Table of band gap and surface energy for films that contain potassium

Below are 9 films that contain potassium. For each one the band gap and surface energy were calculated with PBE, using VASP.

```
crystal           crystal structure    film  band gap (eV)  surface energy (J/m²)
KMnS2(001)                     C2/c  12.2 Å           0.00                  0.541
K2CuAs(010)                    Cmcm   7.6 Å           0.00                  0.409
KSb(010)                     P2_1/c  14.2 Å           0.00                  0.327
K2Sn2SbAs(11-20)               P3m1   4.3 Å           0.67                  0.290
K2Pb2SbP(11-20)                P3m1   6.7 Å           0.53                  0.272
KHg2(110)                      Imma   9.0 Å           0.00                  0.203
RbKAu2(110)                 Heusler   8.7 Å           0.75                  0.158
Cs2KScCl6(110)                Fm-3m   7.8 Å           4.07                  0.150
K2PdCl6(111)                  Fm-3m  23.0 Å           1.21                  0.063
```

The band gap and the surface energy mostly move in opposite ways. A crystal with a larger band gap usually has a lower surface energy. The trend fails for K2Sn2SbAs(11-20) and KHg2(110). Their band gap values are 0.67 eV and 0.00 eV. Their surface energy values are 0.290 J/m² and 0.203 J/m². The surface energy of K2Sn2SbAs(11-20) is higher, although its band gap is larger. Of all the crystals, KMnS2(001) has the highest surface energy. It is 0.541 J/m². At the other end stands K2PdCl6(111), with 0.063 J/m².